## Band gaps of crystals that contain germanium

Using PySCF with PBEsol0, band gaps were calculated for 12 crystals that contain germanium. The table gives the results. Relaxation of the structures was done separately, with PBE, before the runs listed here. Unlike the other columns, the mean atomic mass needs no calculation, only the formula.

| crystal | band gap (eV) | mean atomic mass (u) |
|---|---|---|
| GeSiO3 (Amm2) | 4.553 | 30 |
| GeSiC2 (P6_3mc) | 3.967 | 31 |
| GeC (zinc blende) | 3.220 | 42 |
| Si2Ge (P3m1) | 1.675 | 43 |
| Si5Ge3 (P-43m) | 1.629 | 45 |
| SiGe (Pmma) | 1.493 | 50 |
| GeTe (R3m) | 1.393 | 100 |
| Ge2Pb2TeSe3 (Cm) | 1.378 | 116 |
| Ge2Sn2Te3S (Cm) | 1.371 | 100 |
| SiGe3 (P3m1) | 1.311 | 61 |
| TiGe (zinc blende) | 1.220 | 60 |
| Ge5C3 (P-43m) | 0.000 | 50 |

In general, the mean atomic mass falls as the band gap rises, with a few departures. Compare GeTe with Ge5C3. The band gap of GeTe is 1.393 eV, that of Ge5C3 0.000 eV, and yet the mean atomic mass of GeTe (100 u) is higher than that of Ge5C3 (50 u). At 4.553 eV, the band gap of GeSiO3 is the largest in the set, while Ge5C3 sits at the bottom with 0.000 eV.